### Calculated minimum direct gap, density and volume per atom of crystals of three elements

For this exercise I calculated the minimum direct gap, density and volume per atom of 10 crystals of three elements with BEEF-vdW, running VASP, and collected the results in the table below.

```
crystal	structure	minimum direct gap (eV)	density (g/cm³)	volume per atom (Å³)
CaZrN2	R-3m	1.198	4.903	13.5
BaTiO3	R3m	3.107	5.700	13.6
ZnSnO3	R3c	1.130	6.491	11.9
AgGaS2	I-42d	1.081	4.435	22.6
LiGaS2	I-42d	2.997	2.864	20.4
KTaO3	R-3	4.634	5.585	15.9
LuBiO4	I4_1/a	0.685	9.264	13.4
KTaO3	Cmmm	2.869	6.402	13.9
Bi2SO2	Pnnm	1.225	8.410	19.0
CdSiP2	I-42d	1.579	3.849	21.8
```

In most cases, the crystals whose volume per atom is larger are those whose density is lower. There are exceptions, such as Bi2SO2 and CaZrN2: Bi2SO2 has the larger volume per atom (19.0 Å³ against 13.5 Å³), yet its density is higher (8.410 g/cm³ against 4.903 g/cm³). In Bi2SO2 each atom has more room than in CaZrN2, yet Bi2SO2 is denser. The heavier average atom accounts for this: 96.40 u against 39.83 u, and density is simply mean atomic mass over volume per atom. AgGaS2 and LiGaS2 do not follow the tendency either: AgGaS2 has the larger volume per atom (22.6 Å³ against 20.4 Å³), yet its density is higher (4.435 g/cm³ against 2.864 g/cm³). AgGaS2 is denser than LiGaS2 even though its volume per atom is larger. The reason is that its atoms are heavier on average: 60.43 u against 35.20 u. Since density is the mean atomic mass divided by the volume per atom, this explains it fully. CaZrN2 and LuBiO4 have nearly the same volume per atom (13.5 Å³ and 13.4 Å³) but clearly different densities (4.903 g/cm³ and 9.264 g/cm³). If I take only the 3 crystals that contain sulfur, the mean volume per atom is 20.7 Å³. Without them it is 14.9 Å³. Of all entries, AgGaS2 has the largest volume per atom, at 22.6 Å³, and ZnSnO3 the smallest, at 11.9 Å³.